For 6 crystals of space group P4/mmm, the density and volume per atom were calculated with PBE+D3(BJ) using ABINIT. The results are given below. The mean atomic mass is derived from the formula of each crystal and is not a calculated quantity.

| crystal | mean atomic mass (u) | density (g/cm³) | volume per atom (Å³) |
|---|---|---|---|
| AgAu | 152.42 | 14.83 | 17.1 |
| TaRu | 141.01 | 15.08 | 15.5 |
| NbRh | 97.91 | 10.60 | 15.3 |
| TiRh | 75.39 | 8.65 | 14.5 |
| LiO | 11.47 | 2.68 | 7.1 |
| B | 10.81 | 1.92 | 9.4 |

- Where the mean atomic mass is higher, the volume per atom is usually larger as well.
- The tendency does not hold for LiO and B. Although LiO has the higher mean atomic mass, 11.47 u compared with 10.81 u, its volume per atom of 7.1 Å³ is smaller than the 9.4 Å³ of B.
- Of the crystals listed, AgAu has the largest volume per atom (17.1 Å³) and LiO the smallest volume per atom (7.1 Å³).